For 10 crystals of space group P3m1, the table gives the elastic constant C11, shear modulus and Poisson's ratio calculated with PET-OMat-S in UPET.

| crystal | C11 (GPa) | shear modulus (GPa) | Poisson's ratio |
|---|---|---|---|
| TiNbCo8W2 | 374.65 | 98.0 | 0.2980 |
| GaAlN2 | 351.59 | 117.5 | 0.2315 |
| Co2NiRh | 341.56 | 98.4 | 0.2825 |
| GaIn2N3 | 226.44 | 63.4 | 0.2900 |
| CoNi2W2Si4 | 220.73 | 51.7 | 0.3663 |
| CoCu4O5 | 152.41 | 19.1 | 0.4306 |
| Ga2InP3 | 124.87 | 39.9 | 0.2557 |
| AlIn2Sb2N | 59.48 | 14.3 | 0.3603 |
| Hg4Te2SeS | 55.46 | 13.2 | 0.3430 |
| NaBiTe2 | 26.41 | 3.4 | 0.3947 |

As a rule, a higher elastic constant C11 goes with a higher shear modulus in this table, though not in every case. Not every pair follows this. For TiNbCo8W2, the elastic constant C11 is higher than for GaAlN2 (374.65 GPa against 351.59 GPa), but the shear modulus is lower (98.0 GPa against 117.5 GPa).

As with all such calculations, the results say nothing about whether every crystal here can be made, and some are only on paper.